# Formation energy, Fermi velocity, density and density of states near the Fermi level of crystals of three elements

Listed here are 8 crystals of three elements with their formation energy, Fermi velocity, density and density of states near the Fermi level. The values come from calculations with PBEsol, run in VASP.

```
crystal,formation energy (eV/atom),mean Fermi velocity (×10⁵ m/s),density (g/cm³),DOS within 0.2 eV of the Fermi level (states/eV per atom)
Ni2OsSi (Heusler),0.061,2.043,11.9,1.1
Zr2GaRh (Pmmm),-0.624,3.629,8.4,0.9
W2GeC (R-3m),0.118,4.249,14.1,0.7
In2NiAu (P3m1),0.092,5.585,10.7,0.5
VCrN2 (Pmm2),-1.092,2.561,6.7,0.5
TaAgAs2 (R-3m),-0.058,4.146,10.1,0.4
MnGa2Ir (P4/mmm),-0.253,5.548,12.0,0.4
Al2NiCu (P2/m),-0.271,6.752,5.8,0.4
```

- Crystals with a higher Fermi velocity tend to have a lower density of states near the Fermi level.
- In2NiAu runs against this tendency: its Fermi velocity of 5.585 ×10⁵ m/s is higher than that of TaAgAs2 (4.146 ×10⁵ m/s), yet its density of states near the Fermi level, 0.5 states/eV per atom, is higher than the 0.4 states/eV per atom of TaAgAs2.
- Of the crystals listed, Al2NiCu has the highest Fermi velocity, 6.752 ×10⁵ m/s, and Ni2OsSi the lowest, 2.043 ×10⁵ m/s.